# Calculated density of states near the Fermi level, density and formation energy of crystals that contain molybdenum

For 17 crystals that contain molybdenum, we collect here the density of states near the Fermi level, density and formation energy as calculated with PBEsol using Quantum ESPRESSO.

\begin{tabular}{lrrr}
\hline
crystal & DOS within 0.2 eV of the Fermi level (states/eV per atom) & density (g/cm³) & formation energy (eV/atom) \\
\hline
NiMo5 (P-6m2) & 1.105 & 10.120 & 0.344 \\
Ti3Cu5Mo2 (P3m1) & 0.959 & 7.893 & 0.162 \\
Ta5Mo3 (R32) & 1.065 & 14.487 & 0.025 \\
NiMoSi (half-Heusler) & 1.075 & 7.145 & 0.003 \\
W2Mo (CdI2 type) & 0.497 & 16.499 & -0.004 \\
WMo (P4/nmm) & 0.536 & 15.011 & -0.008 \\
Ta3Mo2 (Fmmm) & 0.793 & 14.710 & -0.056 \\
MoP (rock salt) & 1.184 & 7.174 & -0.062 \\
VMo2N (P6\_3/mmc) & 0.781 & 8.440 & -0.090 \\
PtMo3 (Cu3Au type) & 0.830 & 13.303 & -0.110 \\
TiMo2N (P6\_3/mmc) & 0.678 & 7.882 & -0.234 \\
TiMo3C4 (C2/m) & 0.438 & 7.939 & -0.247 \\
Tl4MoS4 (P-43m) & 0.591 & 7.183 & -0.283 \\
Ti3W2MoSi3 (I4mm) & 0.812 & 8.712 & -0.292 \\
Zr2MoC2N (P3m1) & 0.366 & 7.566 & -0.865 \\
TiMo3N4 (P2/m) & 0.408 & 8.417 & -0.943 \\
MoPbO3 (cubic perovskite) & 0.402 & 9.311 & -1.634 \\
\hline
\end{tabular}

The density of states near the Fermi level spans from 0.366 states/eV per atom for Zr2MoC2N up to 1.184 states/eV per atom for MoP. There is a general trend for the formation energy to be higher where the density of states near the Fermi level is higher. Ti3W2MoSi3 does not fit this tendency: its density of states near the Fermi level is higher than that of W2Mo (0.812 states/eV per atom against 0.497 states/eV per atom), yet its formation energy is lower (-0.292 eV/atom against -0.004 eV/atom). We see a further exception when comparing MoP with Ti3Cu5Mo2. The density of states near the Fermi level is higher for MoP than for Ti3Cu5Mo2 (1.184 states/eV per atom and 0.959 states/eV per atom), whereas the formation energy of MoP, -0.062 eV/atom, is lower than the 0.162 eV/atom of Ti3Cu5Mo2.